This section reports the formation energy, mean nearest-neighbour distance and density of 10 crystals that contain lithium. The values were computed at the PET-OMat-S level using UPET. The column of mean atomic masses is derived from the formula, not from the calculations.

| crystal | structure | formation energy (eV/atom) | mean nearest-neighbour distance (Å) | density (g/cm³) | mean atomic mass (u) |
|---|---|---|---|---|---|
| Li4MgBi3 | I4/mmm | -0.33 | 3.16 | 6.111 | 84.88 |
| Li4In2CoPd | R3m | -0.27 | 2.67 | 5.630 | 52.84 |
| Li2GePbS4 | C2/m | -0.65 | 2.49 | 4.199 | 52.74 |
| LiCo2Ge | Heusler | -0.22 | 2.43 | 7.437 | 49.36 |
| Li6VBr8 | Fm-3m | -1.52 | 2.71 | 3.635 | 48.79 |
| Li4Ga4SiGe3 | P-43m | -0.21 | 2.58 | 4.313 | 46.05 |
| LiBeSb | P6_3mc | -0.26 | 2.56 | 4.476 | 45.90 |
| LiMgCo12P8 | P-6m2 | -0.66 | 2.27 | 6.599 | 44.83 |
| Li6ZnGa2 | C2/m | -0.19 | 2.61 | 2.575 | 27.39 |
| Ca4LiB3N6 | Im-3m | -1.21 | 1.75 | 2.594 | 20.27 |

The formation energy ranges from -1.52 eV/atom for Li6VBr8 to -0.19 eV/atom for Li6ZnGa2. Knowing the formation energy of a crystal in this table says little about its mean nearest-neighbour distance.

Not all of these crystals are necessarily possible to make. Calculations of this kind cannot show this, and some crystals exist only on paper.